Calculated density and mean nearest-neighbour distance for crystals of two elements

The table below contains 12 crystals of two elements. For each of them it gives the density and mean nearest-neighbour distance, which were calculated with PBEsol using VASP.

```
crystal          density (g/cm³)  mean nearest-neighbour distance (Å)
SiC (Iba2)                   3.3                                 1.74
FeP (Pnma)                   6.6                                 2.21
Ni5Ge3 (Cmmm)                9.1                                 2.41
PrO (rock salt)              8.8                                 2.46
AuAs3 (P4/mmm)               9.0                                 2.62
GePb (R3m)                   7.4                                 2.65
AuPd3 (Cmmm)                14.2                                 2.78
NbAl (C2/m)                  6.0                                 2.78
AlAu (Fd-3m)                11.1                                 2.79
TiAl2 (P-3m1)                3.5                                 2.81
Sb2Te3 (Immm)                6.8                                 3.07
KNa (CsCl type)              1.0                                 4.07
```

Of all crystals in the table, KNa has the largest mean nearest-neighbour distance (4.07 Å) and SiC the smallest (1.74 Å). In this table, the mean nearest-neighbour distance and the density show no clear relation to each other. AuPd3 and TiAl2 are a useful pair to compare. Their mean nearest-neighbour distance is nearly equal, 2.78 Å and 2.81 Å, while the density differs clearly, 14.2 g/cm³ and 3.5 g/cm³.